**Films with (11-20) faces that contain nitrogen compared by mean nearest-neighbour distance, work function and surface energy**

I calculated the mean nearest-neighbour distance, work function and surface energy for 11 films with (11-20) faces that contain nitrogen with PBEsol, using Quantum ESPRESSO 7.5, and put the results in the table below.

```
crystal,crystal structure,film,mean nearest-neighbour distance (Å),work function (eV),surface energy (J/m²)
Ta2CN(11-20),P3m1,8.1 Å,2.002,4.17,1.8
MgReN2(11-20),P6_3/mmc,5.8 Å,2.010,4.33,1.6
NbN(11-20),NiAs type,4.4 Å,2.028,4.05,2.9
Hf2Ti2C3N(11-20),R-3m,6.3 Å,2.050,3.43,3.4
ScGaInN3(11-20),P3m1,4.8 Å,2.069,4.57,2.2
HfTiCN(11-20),R3m,9.4 Å,2.087,3.41,3.4
HfMoN2(11-20),P-6m2,5.4 Å,2.090,3.46,1.2
HfWN2(11-20),P-6m2,8.8 Å,2.112,4.26,2.6
GaInSbN(11-20),P3m1,5.8 Å,2.129,4.67,0.4
Zr2Ti2C3N(11-20),R-3m,4.7 Å,2.144,3.67,3.4
ZrNbCN(11-20),P3m1,9.4 Å,2.144,3.65,3.2
```

- Going up in work function, the surface energy mostly goes down: a larger work function tends to come with a lower surface energy.
- HfWN2(11-20) and HfMoN2(11-20) go against it. The work function of HfWN2(11-20) is larger than that of HfMoN2(11-20) (4.26 eV and 3.46 eV), but the surface energy of HfWN2(11-20) is higher: 2.6 J/m² compared with 1.2 J/m².
- With 3.41 eV and 3.46 eV, HfTiCN(11-20) and HfMoN2(11-20) are almost level in work function. Their surface energy is another matter: 3.4 J/m² against 1.2 J/m².